### Calculated density of states near the Fermi level, net spin moment per atom and Fermi velocity of crystals of three elements

The table lists the density of states near the Fermi level, net spin moment per atom and Fermi velocity of 9 crystals of three elements, calculated with WC in SIESTA 5.4.2. The crystal structures had previously been relaxed with PBEsol.

| crystal | structure | DOS within 0.2 eV of the Fermi level (states/eV per atom) | net moment per atom (μB) | mean Fermi velocity (×10⁵ m/s) |
|---|---|---|---|---|
| FeCoNi | I4mm | 1.08 | 1.636 | 2.7 |
| CoCu2Pt | Pmmm | 1.13 | 0.509 | 2.5 |
| MnPt2Sb | Heusler | 0.55 | 1.064 | 5.7 |
| CrNiSe2 | P-3m1 | 0.59 | 0.559 | 3.3 |
| Fe2CoGe | F-43m | 0.51 | 1.285 | 3.7 |
| CrPtTe2 | P-3m1 | 0.64 | 0.817 | 4.9 |
| MnAg2Sn | Heusler | 0.31 | 1.045 | 7.5 |
| FeNi2Pt | Cmmm | 1.03 | 1.127 | 2.8 |
| FeCo2Ni | I-4m2 | 0.83 | 1.599 | 3.2 |

The net spin moment per atom does not follow the Fermi velocity in any evident way in these data. Splitting the table, the 4 crystals that contain iron average 1.412 μB in net spin moment per atom, while the others average 0.799 μB.